## On the density and volume per atom of elemental crystals

For 17 elemental crystals we list here the density and volume per atom, which were obtained from calculations with PBEsol+D3, carried out in GPAW.

| crystal | density (g/cm³) | volume per atom (Å³) |
|---|---|---|
| C (P6_3/mmc) | 3.57 | 5.58 |
| Co (hcp) | 9.65 | 10.14 |
| Rh (fcc) | 12.86 | 13.29 |
| Ir (fcc) | 23.30 | 13.70 |
| Pd (fcc) | 12.52 | 14.12 |
| Ti (P6/mmm) | 5.04 | 15.78 |
| Al (fcc) | 2.82 | 15.90 |
| Au (Cmcm) | 19.38 | 16.88 |
| Au (bcc) | 19.18 | 17.05 |
| Ge (Cmcm) | 6.73 | 17.92 |
| Au (Pm-3m) | 17.07 | 19.16 |
| Hf (fcc) | 14.11 | 21.00 |
| Hf (hcp) | 14.02 | 21.14 |
| Sn (Immm) | 7.64 | 25.81 |
| Sb (I4/mmm) | 7.82 | 25.87 |
| Sn (I4_1/amd) | 7.49 | 26.33 |
| Sb (R-3m) | 6.89 | 29.36 |

In this table the volume per atom does not follow the density in any evident manner. The relation used here is simple: density is mean atomic mass divided by volume per atom, and with mass in u and volume in Å³ the result becomes g/cm³ on multiplication by 1.6605. Of the crystals listed, Ir has the highest density, 23.30 g/cm³, and Al the lowest, at 2.82 g/cm³. Among the 3 crystals that contain gold, the density is 18.54 g/cm³ on average, while the remaining crystals give a mean of 9.60 g/cm³.